Crystals that contain tantalum: basal-plane phonon-limited resistivity at 300 K, basal-plane Drude plasma energy and Debye temperature

Here are calculated values for 7 crystals that contain tantalum, covering basal-plane phonon-limited resistivity at 300 K, basal-plane Drude plasma energy and Debye temperature, obtained with PBEsol using the unnamed plane-wave code.

```
crystal,structure,basal-plane phonon-limited resistivity at 300 K (μΩ cm),basal-plane Drude plasma energy (eV),elastic Debye temperature (K)
TiTaCu,P4/nmm,17.99,6.0,335.5
Ta2RuW,P4/mmm,12.36,4.4,335.8
TaW2Mo3,P4/mmm,4.48,7.4,399.9
HfTaVN3,P-6,48.25,2.9,550.2
Ta2VN3,P-6,17.00,2.8,583.7
HfTa2C3,P-3m1,17.09,6.3,587.4
TiTaNbC3,I4mm,16.54,6.4,733.6
```

There is no obvious connection between the Debye temperature and the basal-plane Drude plasma energy across these crystals.